The table lists gap between filled and empty levels, maximum shift of a host atom and defect formation energy for 9 point defects in crystals that contain selenium, calculated with PBE+D3(BJ) in VASP.

```
crystal      crystal structure                                                defect  gap between filled and empty levels (eV)  max. shift of a host atom (Å)  defect formation energy (eV)
GaIn3Se3S                 P3m1  In vacancy (next to 1 In and 3 Se), cell of 31 atoms                                     0.000                           1.24                           2.7
GaIn5Te2Se4               P3m1     Ga-on-Te antisite (site 2 of 2), cell of 36 atoms                                     0.000                           0.60                           1.8
Se                      P3_121                     Cu interstitial, cell of 28 atoms                                     0.000                           0.45                           1.4
BiSb3Te3Se3                R3m           Se vacancy (next to 6 Sb), cell of 29 atoms                                     0.253                           0.29                           2.0
WMoTeSe3                  P3m1            Se vacancy (site 2 of 3), cell of 23 atoms                                     0.280                           0.10                           3.5
BiSb3Te5Se                 R3m     Bi-on-Sb antisite (site 3 of 3), cell of 30 atoms                                     0.092                           0.07                          -0.3
Ga3InSe3S                 P3m1                    Se-on-S antisite, cell of 32 atoms                                     0.718                           0.05                           0.2
WMoSe2S2                  P3m1                    Mo-on-W antisite, cell of 24 atoms                                     0.727                           0.01                          -0.3
WMoSe4                   P-6m2                    W-on-Mo antisite, cell of 24 atoms                                     0.795                           0.00                           0.4
```

There is a general tendency for a larger gap between filled and empty levels to go with a smaller maximum shift of a host atom. The comparison of the Se vacancy in BiSb3Te3Se3 with the Bi-on-Sb antisite in BiSb3Te5Se runs against the tendency: the gap between filled and empty levels of the Se vacancy in BiSb3Te3Se3 is larger (0.253 eV against 0.092 eV), whereas its maximum shift of a host atom is larger (0.29 Å against 0.07 Å). Averaged over the 3 crystals that contain molybdenum, the gap between filled and empty levels is 0.601 eV, while the remaining crystals average 0.177 eV.